This section reports calculated minimum direct gap and electron affinity for 9 films with (010) faces. All values come from PBEsol calculations carried out in CP2K. Prior to these calculations, all structures had been relaxed using PBE.

| crystal | crystal structure | film | minimum direct gap (eV) | electron affinity (eV) |
|---|---|---|---|---|
| Ga3SbAsP(010) | Cm | 6.2 Å | 0.66 | 4.762 |
| HfGeO4(010) | Cmmm | 10.0 Å | 0.67 | 6.412 |
| HfSnO4(010) | Cmmm | 10.3 Å | 1.02 | 6.119 |
| SiGeO4(010) | Cc | 13.3 Å | 1.24 | 5.598 |
| SiO2(010) | Cc | 13.2 Å | 1.67 | 4.939 |
| ZrTiN2O(010) | Cc | 5.4 Å | 1.84 | 4.082 |
| HfPbS3(010) | Pnma | 3.8 Å | 2.25 | 4.341 |
| MgSn2O3(010) | P2_1/m | 4.0 Å | 2.35 | 2.453 |
| MgWO4(010) | P2/c | 11.5 Å | 3.52 | 3.668 |

On balance, a larger minimum direct gap goes with a smaller electron affinity in this set. One departure from the trend involves HfSnO4(010) and Ga3SbAsP(010). The minimum direct gap is 1.02 eV for HfSnO4(010) and 0.66 eV for Ga3SbAsP(010), whereas the electron affinity is 6.119 eV and 4.762 eV respectively, so the electron affinity of HfSnO4(010) is larger despite its larger minimum direct gap.